This table collects calculated Poisson's ratio, minimum optical phonon frequency, shear modulus and lattice parameter b for 11 crystals of space group P2/m that contain sulfur. The calculations were carried out in the unnamed plane-wave code with rVV10.

| crystal | Poisson's ratio | min. optical phonon at Γ (cm⁻¹) | shear modulus (GPa) | b (Å) |
|---|---|---|---|---|
| PtSnS4 | 0.2484 | 97.48 | 27.0 | 3.690 |
| GeSeS | 0.2948 | 75.04 | 18.3 | 3.588 |
| Hf3TaSe6S2 | 0.2311 | 46.52 | 24.9 | 3.686 |
| Sb4Te4SeS | 0.2587 | 40.60 | 20.5 | 4.269 |
| Bi4Te4SeS | 0.2618 | 35.18 | 19.4 | 4.365 |
| ZrSnS4 | 0.2766 | 32.01 | 19.3 | 3.707 |
| As4Te4SeS | 0.2527 | -32.12 | 22.4 | 4.023 |
| HfPdS4 | 0.2772 | -41.88 | 21.4 | 3.647 |
| HfPtS4 | 0.2689 | -69.35 | 22.6 | 3.652 |
| MoSnS4 | 0.2472 | -82.83 | 25.7 | 3.518 |
| TiPdS4 | 0.2826 | -142.21 | 22.0 | 3.525 |

Crystals whose shear modulus is higher mostly turn out to have a lower Poisson's ratio. TiPdS4 and Bi4Te4SeS are a case where the tendency fails, since TiPdS4 has the higher shear modulus (22.0 GPa compared with 19.4 GPa) but a Poisson's ratio that is higher (0.2826 compared with 0.2618).

Likewise, PtSnS4 has a higher shear modulus than Hf3TaSe6S2 (27.0 GPa and 24.9 GPa respectively), but the Poisson's ratio of PtSnS4 is higher, with 0.2484 against 0.2311. GeSeS comes out with the highest Poisson's ratio in the table, 0.2948, whilst Hf3TaSe6S2 has the lowest Poisson's ratio, 0.2311. In the series As4Te4SeS 0.2527, Sb4Te4SeS 0.2587, Bi4Te4SeS 0.2618, only one element changes, moving down its group, and the Poisson's ratio rises at each step.

In the table above, a negative phonon frequency is used to denote an imaginary frequency, which indicates that the structure is not stable in this form.